The 14 films that contain niobium in the table come with their work function and mean nearest-neighbour distance. These are PBEsol results from the unnamed code.

| crystal | crystal structure | film | work function (eV) | mean nearest-neighbour distance (Å) |
|---|---|---|---|---|
| Nb3Si3GeAs2(100) | – | 10 Å, Ge at the surface | 4.567 | 2.57 |
| Nb2AsP(010) | Pc | 9.6 Å | 4.011 | 2.50 |
| TaNb2WO8(010) | Cmm2 | 7.0 Å | 4.931 | 1.93 |
| TaNb3V2C6(100) | C2/m | 13.8 Å | 4.205 | 2.10 |
| TaNbN2(110) | Cmc2_1 | 12.3 Å | 3.043 | 2.14 |
| TaNb(010) | Cmmm | 13.9 Å | 4.712 | 2.78 |
| NbC(110) | zinc blende | 8.5 Å | 3.995 | 2.03 |
| NbAlMo(11-20) | P3m1 | 11.3 Å | 4.494 | 2.65 |
| Ta5Nb(100) | P2/m | 8.5 Å | 3.897 | 2.69 |
| TaNbC(11-20) | – | 9 Å, Ta at the surface | 3.556 | 2.12 |
| MgNb2S4(001) | Pnnm | 6.7 Å | 4.117 | 2.41 |
| NbSiAs(100) | – | 10 Å, As at the surface | 4.515 | 2.56 |
| TiNbB2(010) | Amm2 | 6.5 Å | 3.958 | 2.03 |
| NbP(110) | I4_1md | 4.7 Å | 4.696 | 2.48 |

The table shows no clear link between mean nearest-neighbour distance and work function.